Calculated energy above the bulk, layer spacing and maximum atomic spin moment of sheets that contain vanadium

The values below are energy above the bulk, layer spacing and maximum atomic spin moment of 18 sheets that contain vanadium, computed with PBE+D3(BJ) as implemented in GPAW 26.7.0.

| crystal | form | energy above the bulk (J/m²) | layer spacing (Å) | max. spin moment of an atom (μB) |
|---|---|---|---|---|
| VPt3Se8 | 2 layers | 0.722 | 5.063 | 1.44 |
| VPtTe2Se2 | 2 layers | 0.684 | 5.893 | 0.92 |
| VTe2 | 5 layers | 0.662 | 6.406 | 0.69 |
| VSe2 | 3 layers | 0.622 | 5.997 | 0.43 |
| NbVSe4 | 2 layers | 0.616 | 6.043 | 0.96 |
| VTeSe | 4 layers | 0.600 | 6.372 | 0.83 |
| VAlTe2Se2 | 2 layers | 0.557 | 6.342 | 0.97 |
| ZrVSe2S2 | 2 layers | 0.550 | 5.808 | 1.10 |
| VPt2Se6 | 2 layers | 0.532 | 5.389 | 1.16 |
| VAlSe4 | 2 layers | 0.502 | 5.917 | 0.23 |
| VSbSe4 | 2 layers | 0.501 | 5.690 | 0.55 |
| Hf2VSe2S4 | 2 layers | 0.479 | 5.835 | 1.10 |
| VAlSe2S2 | 2 layers | 0.473 | 5.831 | 0.45 |
| Hf2VS6 | 2 layers | 0.453 | 5.696 | 0.98 |
| ZrHfVSe6 | 2 layers | 0.418 | 13.273 | 1.71 |
| V2AsPS6 | 2 layers | 0.408 | 6.097 | 1.74 |
| ScVTe10 | 2 layers | 0.392 | 7.160 | 1.04 |
| VCl3 | 2 layers | 0.239 | 5.810 | 1.79 |

The layer spacing ranges from 5.063 Å for VPt3Se8 to 13.273 Å for ZrHfVSe6. In this table, layer spacing and maximum atomic spin moment show no clear relation.